Table of distance to the site's neighbours and maximum gap near the Fermi level for point defects in crystals that contain oxygen

Calculations with PBEsol in SIESTA 5.4.2 provide the distance to the site's neighbours and maximum gap near the Fermi level of 14 point defects in crystals that contain oxygen, which are given in the table below.

| crystal | crystal structure | defect | mean distance to neighbours (Å) | max. gap near the Fermi level (eV) |
|---|---|---|---|---|
| KBrO3 | R3m | 25% Ba | 2.900 | 2.4 |
| Sr3SiO | Pnma | 12.5% P | 2.781 | 0.4 |
| MgZn3O4 | P3m1 | 8.33% In | 2.114 | 0.9 |
| LaTaO4 | Cmc2_1 | Nb-doped, cell of 24 atoms | 1.990 | 3.0 |
| CaWO4 | I4_1/a | Ta-doped, cell of 24 atoms | 1.873 | 3.7 |
| Ba3Zr2O7 | I4/mmm | 14.3% Cl | 2.634 | 2.9 |
| MgZnO2 | P3m1 | Sn-doped, cell of 36 atoms | 2.290 | 1.1 |
| LiScBi2O7 | C2 | 14.3% N | 2.241 | 2.3 |
| MgO | rock salt | 12.5% Bi | 2.380 | 2.8 |
| BaWO4 | I4_1/a | Ca-doped, cell of 24 atoms | 2.572 | 4.3 |
| ZrHfO4 | P-4m2 | 12.5% Y | 2.254 | 4.1 |
| Ag4SO | P-43m | F-doped, cell of 24 atoms | 2.183 | 0.2 |
| In2O3 | R-3c | 12.5% Sn | 2.158 | 0.5 |
| SnO2 | – | Sb-doped, sheet, cell of 36 atoms | 2.129 | 2.2 |

Of the crystals listed, KBrO3 with 25% Ba has the largest distance to the site's neighbours, 2.900 Å, and Ta-doped CaWO4 the smallest, 1.873 Å. Knowing the maximum gap near the Fermi level of a crystal in this table does not allow a reliable estimate of its distance to the site's neighbours.